**Crystals of four elements and their maximum atomic spin moment, density of states near the Fermi level and degree of spin polarisation near the Fermi level**

For 10 crystals of four elements, the table gives maximum atomic spin moment, density of states near the Fermi level and degree of spin polarisation near the Fermi level. The values come from LDA calculations run in SIESTA. The calculations start from structures already relaxed with rVV10. Not every crystal listed is known to be makeable. Calculations of this kind cannot decide that, and some exist only on paper.

\begin{tabular}{lrrr}
\hline
crystal & max. spin moment of an atom (μB) & DOS within 0.2 eV of the Fermi level (states/eV per atom) & degree of spin polarisation (\%) \\
\hline
ReSnSe2S2 (Cm) & 0.63 & 0.644 & 9.5 \\
TiCrBr2O2 (Pmm2) & 3.14 & 0.678 & 95.6 \\
MnFePBr (Pmm2) & 2.53 & 0.716 & 32.3 \\
TaCrTe2Se2 (P-6m2) & 2.23 & 0.807 & 34.7 \\
Cd2FeBr5Cl (P3m1) & 3.50 & 0.519 & 100.0 \\
TiCrCl2O2 (Pmm2) & 3.06 & 0.614 & 94.5 \\
FeNi2Br5Cl (P3m1) & 3.49 & 0.497 & 99.5 \\
MgTiSnTe4 (R3m) & 0.40 & 0.537 & 51.4 \\
TaMnTe2Se2 (P-6m2) & 2.90 & 0.743 & 12.6 \\
Mg2FeBr5Cl (P3m1) & 3.48 & 0.433 & 100.0 \\
\hline
\end{tabular}

At the top of the range in maximum atomic spin moment stands Cd2FeBr5Cl with 3.50 μB. At the bottom stands MgTiSnTe4 with 0.40 μB. On the whole, maximum atomic spin moment follows degree of spin polarisation near the Fermi level: where the degree of spin polarisation near the Fermi level is higher, the maximum atomic spin moment tends to be larger.

Compare MgTiSnTe4 with TaMnTe2Se2. MgTiSnTe4 has the higher degree of spin polarisation near the Fermi level, 51.4 % against 12.6 %, and still its maximum atomic spin moment of 0.40 μB is smaller than the 2.90 μB of TaMnTe2Se2. For the 4 entries that contain chlorine, the mean maximum atomic spin moment comes to 3.38 μB, while the rest come to 1.97 μB.